### Computed density, mean nearest-neighbour distance and formation energy of selected crystals of four elements

For 8 crystals of four elements, the table lists density, mean nearest-neighbour distance and formation energy as calculated at the MACE-MPA-0+D3(BJ) level in MACE 0.3.16.

| crystal | structure | density (g/cm³) | mean nearest-neighbour distance (Å) | formation energy (eV/atom) |
|---|---|---|---|---|
| ZrHfTi2O8 | I-4 | 6.3 | 1.90 | −3.4432 |
| AlInCu2O4 | P-3m1 | 5.8 | 1.91 | −1.6534 |
| InAgTeS | P1 | 5.5 | 2.58 | −0.3135 |
| Na2Sb2Te3Se | Pm | 5.4 | 2.99 | −0.5185 |
| In6SbAs2P3 | P3m1 | 5.2 | 2.59 | −0.1332 |
| AlGa2In9Se12 | P31m | 5.1 | 2.61 | −0.5227 |
| NaAgCO3 | P6_3/mmc | 4.1 | 1.70 | −1.3836 |
| Al2AsPO8 | I-4 | 2.5 | 1.64 | −2.4831 |

There is no evident tendency linking density and mean nearest-neighbour distance among these entries. The density ranges from 2.5 g/cm³ for Al2AsPO8 to 6.3 g/cm³ for ZrHfTi2O8. Some of these crystals exist only on paper, and calculations of this kind do not show which of them can be made.